Computed effective electron mass, elastic constant C12 and shear modulus of crystals of three elements

For 9 crystals of three elements I calculated the effective electron mass, elastic constant C12 and shear modulus with PBEsol, running the calculations in Quantum ESPRESSO. The results are in the table that follows.

```
crystal      structure  electron mass (mₑ)  C12 (GPa)  shear modulus (GPa)
YOF               R-3m               1.328        105                   68
BPO4               I-4               0.576        −38                   60
ZrZnO3             R3c               0.485        151                   69
PbSb2O6          P-31m               0.403        111                   45
AlGeP             P3m1               0.342         49                   47
NaLiBr2         P4/mmm               0.323         19                   15
YInN2            P-4m2               0.214         70                   33
NaSrAs    half-Heusler               0.171         16                   18
Al3GaSb4         P-4m2               0.141         22                   30
```

The highest shear modulus in the table belongs to ZrZnO3, at 69 GPa, and the lowest to NaLiBr2, at 15 GPa. A higher shear modulus usually goes with a larger effective electron mass here.

Al3GaSb4 and NaLiBr2 go against this: with 30 GPa against 15 GPa, Al3GaSb4 has the higher shear modulus, while its effective electron mass (0.141 mₑ) is smaller than that of NaLiBr2 (0.323 mₑ). Of the crystals in the table, 4 contain oxygen. Their mean shear modulus is 60 GPa, while the others average 29 GPa. A similar shear modulus does not guarantee a similar effective electron mass. YOF has 68 GPa and ZrZnO3 has 69 GPa, but their effective electron masses are 1.328 mₑ and 0.485 mₑ.